The table below lists the bulk modulus and shear modulus of 14 crystals of three elements, calculated with PET-OMAD-S in UPET. Unlike the other columns, the mean atomic mass is derived from the formula rather than from the calculations.

```
crystal,bulk modulus (GPa),mean atomic mass (u),shear modulus (GPa)
Ga5InP6 (P3m1),74.7,54.11,40.1
Ti2BeRu (P4/mmm),161.5,51.45,63.3
Hf3CN2 (C2/m),252.2,95.92,166.6
Ga3InSb4 (Pmm2),46.5,101.38,24.2
Hf4Si3Ge (P2/m),127.7,108.86,52.0
In3AgAu2 (R3m),73.5,141.04,8.1
CsRb3I4 (Pm-3m),9.2,112.11,4.5
RhPbBi (Ima2),91.8,173.03,27.1
Re3MoO12 (Im-3m),239.9,52.91,129.0
Y2CdS4 (I-42d),41.5,59.78,25.6
Lu3TiN4 (Pm-3m),191.7,78.60,165.0
In3Au2Sb (R3m),70.9,143.36,7.1
Nb2VC3 (P-3m1),283.4,45.46,156.5
Ca2Nb2O7 (C2/m),90.8,34.36,30.1
```

As a rule, though with some exceptions, the bulk modulus is higher for crystals whose shear modulus is higher. Against this tendency, the bulk modulus of Ga5InP6 is lower than that of RhPbBi, 74.7 GPa as opposed to 91.8 GPa, even though Ga5InP6 has the higher shear modulus of the two (40.1 GPa as opposed to 27.1 GPa). Of the crystals listed, Hf3CN2 has the highest shear modulus, at 166.6 GPa, and CsRb3I4 has the lowest, at 4.5 GPa. A mean shear modulus of 19.9 GPa is found for the 4 crystals that contain indium, against 82.0 GPa for all others in the table.